So what we're looking at is mean nearest-neighbour distance and band gap for 15 crystals of space group P6_3/mmc that contain oxygen, all calculated with PBEsol in VASP 6.6.1.

| crystal | mean nearest-neighbour distance (Å) | band gap (eV) |
|---|---|---|
| TiO2 | 1.806 | 3.3 |
| VCuO2 | 1.894 | 0.0 |
| Ga2O3 | 1.947 | 2.1 |
| Zn4Ga2O7 | 1.957 | 0.9 |
| YTiO3 | 2.032 | 0.0 |
| CaRuO3 | 2.050 | 0.0 |
| InAgO2 | 2.090 | 0.3 |
| LiNbO2 | 2.110 | 1.7 |
| HfPbO3 | 2.148 | 2.9 |
| BaRuO3 | 2.159 | 0.0 |
| LuYO3 | 2.173 | 3.1 |
| BaNbO3 | 2.223 | 0.0 |
| BaTaO3 | 2.225 | 0.0 |
| BaZrO3 | 2.229 | 3.1 |
| KAgO | 2.519 | 0.0 |

So here the band gap doesn't follow the mean nearest-neighbour distance in any obvious way. Among these crystals, KAgO has the largest mean nearest-neighbour distance, 2.519 Å, while TiO2 has the smallest, 1.806 Å. For BaTaO3 and BaZrO3 the mean nearest-neighbour distance hardly differs (2.225 Å and 2.229 Å), while the band gap clearly does (0.0 eV and 3.1 eV).